**Films that contain molybdenum: calculated work function, mean nearest-neighbour distance and density of states near the Fermi level**

Calculated work function, mean nearest-neighbour distance and density of states near the Fermi level of 17 films that contain molybdenum are collected in the table. All values were obtained with PBE in VASP.

| crystal | crystal structure | film | work function (eV) | mean nearest-neighbour distance (Å) | DOS within 0.2 eV of the Fermi level (states/eV per atom) |
|---|---|---|---|---|---|
| TiTaMo2(010) | – | 9 Å, Ti at the surface | 4.43 | 2.72 | 1.2 |
| TaMoN(100) | P4/nmm | 6.2 Å | 3.84 | 2.10 | 0.7 |
| TaMo(100) | Cmmm | 4.9 Å | 3.75 | 2.65 | 1.5 |
| WMoSi3Ge(110) | P4mm | 9.2 Å | 4.30 | 2.55 | 0.5 |
| TaNbMo3(11-20) | R3m | 9.1 Å | 4.45 | 2.68 | 0.8 |
| CoNiMo2(110) | Pmmm | 8.6 Å | 4.89 | 2.54 | 1.0 |
| TiMo3CN(100) | Imm2 | 8.5 Å | 3.89 | 2.06 | 0.8 |
| Al5Mo(10-10) | P6_322 | 12.8 Å | 4.05 | 2.70 | 0.4 |
| Ti3Al2Mo5(010) | – | 12 Å, Al at the surface | 4.45 | 2.66 | 1.0 |
| NbW2Mo2(100) | C2/m | 13.1 Å | 4.33 | 2.67 | 0.7 |
| FeReMo(001) | – | 13 Å, Re at the surface | 5.26 | 2.56 | 1.0 |
| NbMoAs4(100) | C2/m | 4.2 Å | 4.23 | 2.64 | 1.0 |
| WMo6(100) | C2/m | 9.0 Å | 3.97 | 2.58 | 0.8 |
| WMo2(010) | Fmmm | 9.0 Å | 4.69 | 2.68 | 0.9 |
| MoSO(100) | Cmmm | 10.4 Å | 4.99 | 2.07 | 0.7 |
| MoN(11-20) | WC type | 7.2 Å | 4.31 | 2.12 | 0.7 |
| RuMo(11-20) | R-3m | 6.9 Å | 4.18 | 2.62 | 1.2 |

In this table, the work function and the mean nearest-neighbour distance vary largely independently of each other. NbW2Mo2(100) and MoN(11-20) are close in work function (4.33 eV versus 4.31 eV) but differ clearly in mean nearest-neighbour distance (2.67 Å versus 2.12 Å). Values of the work function lie between 3.75 eV, for TaMo(100), and 5.26 eV, for FeReMo(001). The mean work function is 4.01 eV among the 3 crystals that contain nitrogen and 4.43 eV among the rest.